**Calculated ionisation energy, electron affinity and band gap of films that contain nitrogen**

The table below lists the ionisation energy, electron affinity and band gap of 8 films that contain nitrogen, all calculated with WC in Quantum ESPRESSO 7.5. Before these calculations, all structures were relaxed with PBEsol.

| crystal | crystal structure | film | ionisation energy (eV) | electron affinity (eV) | band gap (eV) |
|---|---|---|---|---|---|
| BN(10-10) | wurtzite | 8.8 Å | 6.380 | 2.7 | 3.7 |
| ScAlN2(11-20) | P3m1 | 10.0 Å | 4.288 | 2.0 | 2.2 |
| SiGeN2O(010) | Cm | 8.9 Å | 6.569 | 4.6 | 2.0 |
| La2Si3N4O3(100) | P-42_1m | 7.8 Å | 3.875 | 2.2 | 1.7 |
| AlN(110) | zinc blende | 4.6 Å | 5.212 | 3.6 | 1.6 |
| GaAlN2(110) | – | 8 Å, Al at the surface | 4.399 | 3.4 | 1.0 |
| Sc4AlN5(110) | C2/m | 8.8 Å | 3.244 | 2.6 | 0.7 |
| GaIn3N4(010) | Cm | 8.6 Å | 5.441 | 4.9 | 0.6 |

The ionisation energy is highest for SiGeN2O(010), at 6.569 eV, and lowest for Sc4AlN5(110), at 3.244 eV. In general, a higher ionisation energy goes along with a larger electron affinity in this set.

The tendency does not hold for every pair. BN(10-10) has the higher ionisation energy (6.380 eV against 5.212 eV for AlN(110)), yet its electron affinity of 2.7 eV is smaller than that of AlN(110), at 3.6 eV. A further exception concerns ScAlN2(11-20) and Sc4AlN5(110): ScAlN2(11-20) has the higher ionisation energy of the two, 4.288 eV against 3.244 eV, yet its electron affinity is smaller than that of Sc4AlN5(110), with 2.0 eV compared with 2.6 eV. Averaged over the 4 entries that contain aluminium, the ionisation energy is 4.286 eV, compared with 5.566 eV for the rest.